Table of density, effective hole mass and band gap for crystals that contain bismuth

For 12 crystals that contain bismuth, the table gives the density, effective hole mass and band gap as we calculate them with rev-vdW-DF2, using VASP. The mean atomic mass does not come from the calculations: it follows from the formula.

| crystal | structure | density (g/cm³) | hole mass (mₑ) | band gap (eV) | mean atomic mass (u) |
|---|---|---|---|---|---|
| BiSb3S6 | Cm | 5.11 | 1.296 | 0.7 | 76.66 |
| Ga2BiBr | R3m | 5.32 | 0.143 | 0.5 | 107.08 |
| AgBiP2Se6 | R-3 | 5.55 | 1.580 | 1.1 | 85.26 |
| NbSn2BiO6 | R3 | 5.93 | 0.672 | 2.0 | 63.53 |
| BiSCl | Pnma | 5.96 | 0.748 | 1.8 | 92.16 |
| Sc2BiSbTe6 | Pm | 6.26 | 0.447 | 0.5 | 118.63 |
| BiCl | C2/m | 6.48 | 0.273 | 0.4 | 122.22 |
| Bi2S3 | C2/m | 6.72 | 0.959 | 0.5 | 102.83 |
| BiSbTeSe2 | P2/m | 6.85 | 0.152 | 0.3 | 123.26 |
| Bi2TeSe2 | R-3m | 7.59 | 0.176 | 0.5 | 140.70 |
| PbBi2Se4 | R-3m | 7.68 | 0.178 | 0.3 | 134.43 |
| AgBiNF | P3m1 | 7.77 | 1.110 | 1.1 | 87.46 |

Of all entries, AgBiP2Se6 shows the largest effective hole mass (1.580 mₑ) and Ga2BiBr the smallest effective hole mass (0.143 mₑ). Crystals with a larger effective hole mass mostly have a lower mean atomic mass.

PbBi2Se4 and Ga2BiBr go against this tendency: PbBi2Se4 has the larger effective hole mass (0.178 mₑ against 0.143 mₑ), yet its mean atomic mass is higher, 134.43 u against 107.08 u. The mean effective hole mass comes to 0.258 mₑ for the 3 crystals that contain tellurium and to 0.773 mₑ for the others.

These calculations leave open whether every crystal here can be made. Some of them exist only on paper.